# Calculated band gaps of crystals that contain yttrium

Using GPAW 26.7.0 with PBEsol, I obtained band gaps for 7 crystals that contain yttrium. These are listed in the table. The crystal structures were relaxed beforehand with PBE. I did not calculate the mean atomic mass. It is taken from the formula of each crystal.

| crystal | mean atomic mass (u) | band gap (eV) |
|---|---|---|
| YHfNbAl (Pmm2) | 97 | 0.000 |
| CsYHf2O6 (P4/mmm) | 67 | 2.845 |
| La2YTaO7 (Cmmm) | 60 | 3.219 |
| Y2GaN3 (P3m1) | 48 | 0.539 |
| YSc2N3 (C2/m) | 37 | 0.000 |
| YScO3 (P6_3/mmc) | 36 | 3.074 |
| YTiAl2O6 (P-3m1) | 29 | 0.000 |

Within this set, the mean atomic mass does not follow the band gap in any recognizable manner. Averaged over the 4 crystals that contain oxygen, the band gap is 2.284 eV, against 0.180 eV for the remaining ones. The results do not establish that all of these crystals can be made. Some of them are only known on paper.